**Worked example: volume per atom, elastic constant C12 and shear modulus of crystals of four elements**

Using UPET at the PET-OMat-S level, we computed the volume per atom, elastic constant C12 and shear modulus of 11 crystals of four elements. The table collects these results.

| crystal | volume per atom (Å³) | C12 (GPa) | shear modulus (GPa) |
|---|---|---|---|
| Na6ZnSe3S (P6_3mc) | 24.407 | 23.17 | 11.4 |
| Ge2SnTe2Se (P3m1) | 28.517 | 20.09 | 17.2 |
| SrZrPI (R3m) | 27.541 | 23.60 | 22.2 |
| SrZnPdGe2 (I-4m2) | 20.347 | 25.91 | 29.1 |
| Mn2FeCuSb2 (R3m) | 17.721 | 67.54 | 40.0 |
| ZnFeCo4S8 (F-43m) | 15.618 | 72.61 | 47.8 |
| PrMnSO2 (P4/mmm) | 15.144 | 125.30 | 54.4 |
| CoNi3SiGe (P3m1) | 11.300 | 212.03 | 56.0 |
| YSc2Ga2N5 (R-3m) | 11.452 | 124.50 | 67.0 |
| VMn2AlO6 (R3) | 10.268 | 143.91 | 72.8 |
| Al3CuPtRh3 (P4mm) | 13.604 | 166.61 | 79.4 |

In most cases, the crystal with the higher elastic constant C12 has the smaller volume per atom. The tendency does not hold for SrZrPI and Na6ZnSe3S. The elastic constant C12 of SrZrPI is higher, 23.60 GPa against 23.17 GPa, but its volume per atom, 27.541 Å³, is larger than that of Na6ZnSe3S, 24.407 Å³. The elastic constant C12 is highest for CoNi3SiGe, at 212.03 GPa, and lowest for Ge2SnTe2Se, at 20.09 GPa. If we take only the 3 crystals that contain zinc, we find a mean elastic constant C12 of 40.56 GPa, compared with 110.45 GPa for all others. Whether all of these crystals can be made is not something these calculations can show, and some of them exist only on paper.